# Crystals of two elements: computed minimum direct gaps

For 8 crystals of two elements, minimum direct gaps were calculated with LDA in GPAW. The table sums up what came out. Before these calculations, the structures were relaxed with a different method, rev-vdW-DF2. Mean atomic mass is listed for reference only. It comes from the formula, not from the calculations.

```
crystal    structure  minimum direct gap (eV)  mean atomic mass (u)
SiC      zinc blende                    4.572                    20
SiC              R3m                    1.692                    20
GeF2        fluorite                    4.054                    37
SnO           Cmc2_1                    1.590                    67
Sb2S3           Pnma                    1.141                    68
InBr3            R-3                    2.284                    89
AuBr3         P2_1/c                    0.579                   109
PbS             Cmcm                    0.935                   120
```

Sorting by minimum direct gap mostly sorts by mean atomic mass in reverse: crystals with a larger minimum direct gap generally show a lower mean atomic mass. InBr3 goes against this: its minimum direct gap is larger than that of SnO (2.284 eV against 1.590 eV), yet its mean atomic mass is higher (89 u against 67 u). For minimum direct gap, the range runs from 0.579 eV for AuBr3 up to 4.572 eV for SiC (zinc blende).